## Crystals that contain arsenic: densities of states near the Fermi level

This log entry collects the densities of states near the Fermi level of 12 crystals that contain arsenic, calculated at the TPSS level in VASP 6.6.1. No relaxation was part of these runs. The structures had already been relaxed with PBEsol. The column for mean atomic mass is fixed by each formula and was not calculated.

| crystal | DOS within 0.2 eV of the Fermi level (states/eV per atom) | mean atomic mass (u) |
|---|---|---|
| Y2GaBAs4 (Pm) | 0.157 | 70 |
| Li4CuAsF3 (P6/mmm) | 0.453 | 25 |
| ZnPbAsI (Pmm2) | 0.306 | 119 |
| CaCo2AsP (I4mm) | 0.512 | 53 |
| VAs (NiAs type) | 0.635 | 63 |
| B2AsN (R3m) | 0.052 | 28 |
| Hg2AsF (P3m1) | 0.279 | 124 |
| CoAsO3 (P4mm) | 0.249 | 36 |
| AuSbAsI (R3m) | 0.609 | 130 |
| Zr2SiAs (Pmn2_1) | 0.430 | 71 |
| AuSbAsCl (R3m) | 0.649 | 107 |
| Hg2AsBr (P3m1) | 0.274 | 139 |

Range of density of states near the Fermi level: from 0.052 states/eV per atom for B2AsN up to 0.649 states/eV per atom for AuSbAsCl. No clear relation between density of states near the Fermi level and mean atomic mass shows up in this table.